The table lists the density, lattice parameter a, lattice parameter b and band gap of 8 crystals of space group Cccm, all calculated with PBEsol in GPAW. PBEsol usually underestimates band gaps compared with measurement.

| crystal | density (g/cm³) | a (Å) | b (Å) | band gap (eV) |
|---|---|---|---|---|
| SrGa2S4 | 3.633 | 6.019 | 10.35 | 2.58 |
| MgGa2S4 | 3.491 | 6.000 | 9.67 | 2.03 |
| Ga2CdS4 | 4.384 | 6.019 | 9.84 | 0.76 |
| YSc2InN4 | 5.915 | 6.516 | 9.25 | 0.67 |
| ZnGa2S4 | 4.107 | 6.020 | 9.67 | 0.32 |
| Sc2GeTe4 | 5.724 | 8.282 | 11.53 | 0.15 |
| Zr2HfTiN4 | 8.692 | 6.313 | 8.91 | 0.00 |
| In3Ni2Au | 9.825 | 5.288 | 9.43 | 0.00 |

The density and the band gap tend to move in opposite directions: a higher density usually comes with a smaller band gap. Compare SrGa2S4 with MgGa2S4: a higher density for SrGa2S4 (3.633 g/cm³ against 3.491 g/cm³) comes with a larger band gap (2.58 eV against 2.03 eV). A mean band gap of 1.42 eV holds for the 4 crystals that contain sulfur, against 0.21 eV for the rest.